The table lists band gap, ionisation energy and electron affinity for 12 films that contain mercury. All values were calculated with PBEsol in VASP.

| crystal | crystal structure | film | band gap (eV) | ionisation energy (eV) | electron affinity (eV) |
|---|---|---|---|---|---|
| MgZn3HgS5(11-20) | R3m | 3.9 Å | 2.4 | 5.986 | 3.568 |
| ZnCdHgTe3(010) | Imm2 | 4.5 Å | 1.6 | 5.173 | 3.612 |
| Cd2Hg3Te3Se2(100) | Imm2 | 4.5 Å | 1.4 | 5.146 | 3.787 |
| Zn2Hg2TeS3(11-20) | – | 8 Å, Te at the surface | 1.5 | 5.427 | 3.976 |
| Mg2Zn2HgSe5(100) | I-4m2 | 8.3 Å | 1.4 | 5.552 | 4.166 |
| ZnHg4Te4Se(11-20) | R3m | 6.7 Å | 0.8 | 5.036 | 4.193 |
| HgTe(10-10) | wurtzite | 8.0 Å | 0.7 | 4.894 | 4.234 |
| MgHg4S5(100) | I-4m2 | 4.1 Å | 1.4 | 5.637 | 4.283 |
| ZnHgSe2(11-20) | R3m | 6.2 Å | 1.2 | 5.516 | 4.355 |
| Hg5Se2S3(11-20) | R3m | 6.4 Å | 1.1 | 5.623 | 4.557 |
| HgS(11-20) | wurtzite | 8.3 Å | 0.9 | 5.707 | 4.763 |
| Hg2SeS(110) | Pmc2_1 | 7.4 Å | 0.6 | 5.402 | 4.795 |

Crystals with a larger band gap tend to have a smaller electron affinity. ZnHgSe2(11-20) breaks the tendency. With 1.2 eV, its band gap is larger than the 0.8 eV of ZnHg4Te4Se(11-20). Its electron affinity of 4.355 eV is larger than the 4.193 eV of ZnHg4Te4Se(11-20). Compare also Hg5Se2S3(11-20) and HgTe(10-10). Hg5Se2S3(11-20) has the larger band gap: 1.1 eV, while HgTe(10-10) has 0.7 eV. Its electron affinity is nevertheless larger: 4.557 eV, while HgTe(10-10) has 4.234 eV.